I calculated the density, volume per atom and minimum direct gap of 7 crystals that contain germanium with LDA in the unnamed code, and the table below lists the results. Unlike the other columns, the mean atomic mass is not computed but read off the formula.

```
crystal     structure  density (g/cm³)  volume per atom (Å³)  minimum direct gap (eV)  mean atomic mass (u)
GeSnO4          P-3m1            5.914                 11.95                    2.316                    43
Si3Ge2           C2/m            3.706                 20.57                    0.657                    46
SiGe2SnO8        C2/m            6.205                  9.37                    2.165                    35
Hf5GeN8           I-4           10.306                 12.40                    1.647                    77
Ti2Pt2SiGe      P-4m2            9.796                 16.57                    0.892                    98
SiGe3             R3m            4.759                 21.46                    0.366                    61
GeSn5N8           I-4            6.717                 13.74                    0.482                    56
```

Crystals with a larger volume per atom mostly have a smaller minimum direct gap, though not in every case. One exception is GeSnO4: its volume per atom is larger than that of SiGe2SnO8 (11.95 Å³ against 9.37 Å³), yet its minimum direct gap is larger (2.316 eV against 2.165 eV).